## Crystals that contain tin: Poisson's ratio and elastic constant C12

Calculated values, LDA in SIESTA: Poisson's ratio and elastic constant C12 for 7 crystals that contain tin, one row per crystal. Unlike the other columns, the mean atomic mass is not computed but read off the formula.

```
crystal,structure,Poisson's ratio,mean atomic mass (u),C12 (GPa)
TiSnH6,Fm-3m,0.34,22,-3
TiSnBr6,Fm-3m,0.37,81,8
TiSnCl6,Fm-3m,0.38,47,8
TiSnF6,Fm-3m,0.39,35,20
Sn2SbBr,P-6m2,0.32,110,31
Mg4SiSnO8,F-43m,0.29,27,120
CoSn,P6/mmm,0.27,89,121
```

As a rough rule, a higher Poisson's ratio comes with a lower elastic constant C12 in these crystals. TiSnF6 and TiSnH6 do not fit the trend: Poisson's ratio 0.39 against 0.34, yet elastic constant C12 20 GPa against −3 GPa, so the elastic constant C12 of TiSnF6 is higher. The series TiSnF6 0.39, TiSnCl6 0.38, TiSnBr6 0.37 shows the Poisson's ratio going down with each step down the group.